## Films that contain nitrogen and their calculated band gap, ionisation energy and electron affinity

Using VASP 6.6.1 with TPSS, the band gap, ionisation energy and electron affinity were calculated for 11 films that contain nitrogen, and the results are collected below. Prior to these calculations, all structures were relaxed using r2SCAN.

| crystal | crystal structure | film | band gap (eV) | ionisation energy (eV) | electron affinity (eV) |
|---|---|---|---|---|---|
| H4BrN(110) | P-43m | 14.0 Å | 4.059 | 5.60 | 1.54 |
| ScAlN2(11-20) | P3m1 | 10.0 Å | 2.300 | 4.15 | 1.85 |
| TaNO(001) | P2_1/c | 5.2 Å | 1.985 | 6.42 | 4.44 |
| GaAlN2(100) | Pca2_1 | 13.6 Å | 2.274 | 5.58 | 3.31 |
| Hf2N2O(101) | I4/mmm | 3.7 Å | 3.193 | 5.15 | 1.96 |
| Sc5InN6(100) | C2/m | 14.3 Å | 0.277 | 3.32 | 3.05 |
| AlBN2(11-20) | P3m1 | 7.1 Å | 2.674 | 4.92 | 2.25 |
| InN(110) | zinc blende | 16.1 Å | 0.262 | 5.04 | 4.77 |
| CaLiN(010) | Pnma | 7.3 Å | 0.816 | 2.94 | 2.13 |
| CsCSN(100) | Pnma | 4.1 Å | 4.486 | 5.88 | 1.39 |
| Ge3N4(0001) | P6_3/m | 4.6 Å | 0.601 | 6.10 | 5.50 |

In general, the band gap is smaller where the electron affinity is larger, although the trend is not strict. The tendency does not hold for TaNO(001) compared with Sc5InN6(100). Although the electron affinity of TaNO(001) is larger, 4.44 eV as opposed to 3.05 eV, its band gap of 1.985 eV is larger than the 0.277 eV of Sc5InN6(100). The largest band gap in the table belongs to CsCSN(100) (4.486 eV). The smallest belongs to InN(110) (0.262 eV).